**Results for phosphorus-doped crystals: distance to the site's neighbours and gap between filled and empty levels**

We calculated the distance to the site's neighbours and gap between filled and empty levels of 8 phosphorus-doped crystals with PBE, using Quantum ESPRESSO 7.5. The results are collected in the table.

| crystal | crystal structure | defect | mean distance to neighbours (Å) | gap between filled and empty levels (eV) |
|---|---|---|---|---|
| Bi2Te3 | – | P-doped, sheet, cell of 35 atoms | 3.034 | 0.0 |
| Zn2SeS | P-4m2 | P-doped, cell of 32 atoms | 2.324 | 0.0 |
| Pb6Te5Se | C2/m | P-doped, cell of 24 atoms | 2.985 | 0.0 |
| CdS | wurtzite | P-doped, +0.75% biaxial strain in the (0001) plane, cell of 36 atoms | 2.532 | 0.0 |
| RuSbAs | Pmn2_1 | P-doped, −1% biaxial strain in the (010) plane, cell of 24 atoms | 2.455 | 0.1 |
| GaN | zinc blende | P-doped, cell of 32 atoms | 2.236 | 1.2 |
| AlAs | zinc blende | P-doped, cell of 32 atoms | 2.408 | 1.5 |
| LiAsF6 | R-3 | P-doped, cell of 32 atoms | 1.635 | 5.0 |

Crystals with a larger gap between filled and empty levels mostly had a smaller distance to the site's neighbours, though not in every case. The trend did not hold for P-doped RuSbAs and P-doped Zn2SeS: P-doped RuSbAs had the larger gap between filled and empty levels (0.1 eV, against 0.0 eV for P-doped Zn2SeS), but its distance to the site's neighbours, 2.455 Å, was larger than that of P-doped Zn2SeS, 2.324 Å. For the 3 crystals that contain arsenic, the mean gap between filled and empty levels came to 2.2 eV, compared with 0.2 eV for the others.